**The band gaps of crystals that contain potassium**

The table covers 6 crystals that contain potassium. Its columns give the band gaps, as calculated with SCAN in VASP 6.6.1. The crystal structures had been relaxed with PBE before these calculations. The mean atomic mass was not computed in the calculations. It is derived from the formula. Calculations of this kind do not show whether all of these crystals can be made. Some of them exist only on paper.

```
crystal,band gap (eV),mean atomic mass (u)
KCoS2 (C2/c),0.00,40.5
KSbO2 (R-3m),0.24,48.2
RbK3Te4Se (Imm2),0.95,88.0
RbK3Te4Se (Ima2),0.98,88.0
KLiTe2H2 (Pm),2.62,50.5
KHF2 (I4/mcm),7.57,19.5
```

The band gap ranges from 0.00 eV for KCoS2 to 7.57 eV for KHF2. Knowing the mean atomic mass of a crystal in this table says little about its band gap.